The table below lists the distance to the site's neighbours and change in volume per atom of 15 point defects in crystals that contain antimony. All values were calculated with CHGNet 0.3.0 in the chgnet package.

```
crystal       crystal structure                      defect  mean distance to neighbours (Å)  change in volume (%)
Ga2In4Sb3P3                Pmm2  Si-doped, cell of 24 atoms                           2.5573                -2.348
Al5Sb2As2P                   Cm  Ge-doped, cell of 30 atoms                           2.5027                -1.349
AlGa2Sb2P                  P3m1  Se-doped, cell of 24 atoms                           2.6238                -1.252
Ga3In2Sb5                    C2  Zn-doped, cell of 30 atoms                           2.6804                -0.537
Al5InSb6                     Pm  Zn-doped, cell of 24 atoms                           2.6699                -0.483
GaSb                zinc blende                    6.25% Ge                           2.6651                 0.003
K2Pb2SbP                   P3m1  Si-doped, cell of 24 atoms                           2.7200                 0.153
Al2In2SbAs2P               Pmm2                    12.5% Se                           2.7072                 0.165
AlGa2InSb3P                  Pm  Ge-doped, cell of 32 atoms                           2.5579                 0.231
Ru2SbP                   Pmn2_1                    12.5% Se                           2.6745                 0.335
Al3Ga2InSb6                P3m1  Mg-doped, cell of 36 atoms                           2.7977                 0.390
AlGa4InSb6                 P3m1  Cd-doped, cell of 36 atoms                           2.8110                 0.684
AlGaSbP                    P3m1                      25% Cd                           2.7058                 1.444
SrCu2Sb2                 P4/nmm                      25% Bi                           2.7372                 1.665
NaSbSe2                    R-3m  Br-doped, cell of 64 atoms                           3.1744                 2.247
```

The largest distance to the site's neighbours in the table is found for Br-doped NaSbSe2 (3.1744 Å), and the smallest distance to the site's neighbours for Ge-doped Al5Sb2As2P (2.5027 Å). It can be seen that distance to the site's neighbours and change in volume per atom mostly rise together: the crystals with a larger distance to the site's neighbours usually have a larger change in volume per atom. The trend does not hold everywhere. Compared with Ge-doped AlGa2InSb3P, Zn-doped Ga3In2Sb5 has a larger distance to the site's neighbours (2.6804 Å against 2.5579 Å), but its change in volume per atom is smaller (-0.537 % against 0.231 %). The distance to the site's neighbours of Si-doped Ga2In4Sb3P3 (2.5573 Å) is close to that of Ge-doped AlGa2InSb3P (2.5579 Å). Their change in volume per atom, however, differs clearly, with -2.348 % for Si-doped Ga2In4Sb3P3 against 0.231 % for Ge-doped AlGa2InSb3P. When the mean distance to the site's neighbours is taken separately, 2.6311 Å is obtained for the 8 crystals that contain phosphorus and 2.7908 Å for the others.